Using SevenNet with SevenNet-l3i5, the longitudinal speed of sound and transverse speed of sound were calculated for 10 crystals that contain iron. The table below shows what came out. The column with the mean atomic mass is different from the others, because it depends only on the formula and not on any calculation.

```
crystal             longitudinal speed of sound (km/s)  mean atomic mass (u)  transverse speed of sound (km/s)
FeW3 (Fm-3m)                                       4.5                 151.8                             1.957
FeSnPb (Ima2)                                      3.3                 127.3                             1.330
Fe3CoNi5Pt3 (Pmm2)                                 4.9                  92.1                             2.355
FeRu (C2/m)                                        6.2                  78.5                             3.052
MnFe3CoPd3 (Pmm2)                                  5.1                  75.1                             2.444
MnFe2Co5Pd4 (Pmm2)                                 5.2                  73.9                             2.501
Fe2Ni8PdPt (Pm)                                    5.4                  73.6                             2.580
Fe3Rh3SiGe2 (P-6)                                  5.2                  72.2                             2.205
Fe3Rh3Si2Ge (P-6)                                  5.1                  67.2                             2.227
InFe3C (Pm-3m)                                     6.2                  58.9                             2.500
```

In this table, a higher transverse speed of sound mostly comes with a higher longitudinal speed of sound. We should read this as a tendency, since not every pair of crystals follows it. We can see an exception when we compare Fe3CoNi5Pt3 with Fe3Rh3SiGe2. Fe3CoNi5Pt3 has the higher transverse speed of sound (2.355 km/s against 2.205 km/s), and yet its longitudinal speed of sound of 4.9 km/s is lower than the 5.2 km/s of Fe3Rh3SiGe2.